### Calculated values: mean nearest-neighbour distance, band gap and density of crystals that contain barium

The following table gives calculated mean nearest-neighbour distance, band gap and density for 9 crystals that contain barium. The calculations used r2SCAN+rVV10 as implemented in the unnamed code. The column for mean atomic mass reflects only the formula of each crystal, not any calculated property. Such calculations leave open whether each of these crystals can be synthesized. Some of them have been described only theoretically.

```
crystal	mean atomic mass (u)	mean nearest-neighbour distance (Å)	band gap (eV)	density (g/cm³)
BaSr5GaBiO2 (P4/mmm)	88.61	2.77	0.000	5.4
Ba2SrCaTi4O12 (I4/mmm)	39.29	2.11	2.239	5.4
Ba3Sc2O6 (I4/mmm)	54.35	2.21	2.341	5.4
BaF2 (Pnma)	58.44	2.62	7.717	5.5
BaTiO3 (Amm2)	46.64	2.07	2.567	6.0
Ba2ZrTiO6 (P4/mmm)	50.97	2.17	2.237	6.2
Ba2LaNbO6 (C2/m)	60.25	2.17	3.615	6.2
Ba2TiSnO6 (P4mm)	53.72	2.13	3.166	6.6
Ba2TaBiO6 (Amm2)	76.06	2.14	0.807	7.6
```

Crystals with a larger mean nearest-neighbour distance generally have a higher mean atomic mass as well. One departure from the trend concerns Ba3Sc2O6 and Ba2TaBiO6. The mean nearest-neighbour distance is 2.21 Å for Ba3Sc2O6 and 2.14 Å for Ba2TaBiO6, while the mean atomic mass is 54.35 u and 76.06 u respectively, so the mean atomic mass of Ba3Sc2O6 is lower. Although their mean nearest-neighbour distance is almost equal (2.13 Å for Ba2TiSnO6, 2.14 Å for Ba2TaBiO6), the two crystals differ markedly in mean atomic mass, with 53.72 u and 76.06 u.